## On the electron affinity, ionisation energy and minimum direct gap of sheets that contain sulfur

For 10 sheets that contain sulfur, the electron affinity, ionisation energy and minimum direct gap were calculated with r2SCAN+D3(BJ), using VASP. The results are collected in the following table. Relaxation of the crystal structures had been carried out earlier, with PBE+D3(BJ).

```
crystal,form,electron affinity (eV),ionisation energy (eV),minimum direct gap (eV)
LaBiS2O,single layer,4.150,5.28,1.131
Bi2S3,"parallel, S over S",5.204,6.49,1.378
SnS2,"turned 180°, S over S",5.281,7.05,2.040
InS,4 layers,4.635,6.12,1.482
Sb4Te3S3,single layer,4.501,5.34,1.062
Bi2S2O,2 layers,4.315,5.14,0.846
In2S3,3 layers,6.020,7.01,1.168
Bi4Se3S3,2 layers,5.127,5.97,0.842
GeS2,4 layers,4.314,5.91,1.830
ZnPS3,3 layers,3.645,6.29,2.797
```

As a tendency, the electron affinity increased along with the ionisation energy across the table. One exception was ZnPS3: its ionisation energy was higher than that of Sb4Te3S3 (6.29 eV against 5.34 eV), yet its electron affinity, 3.645 eV, was smaller than the 4.501 eV of Sb4Te3S3. Among the crystals of the table, In2S3 had the largest electron affinity, at 6.020 eV, and ZnPS3 the smallest, at 3.645 eV.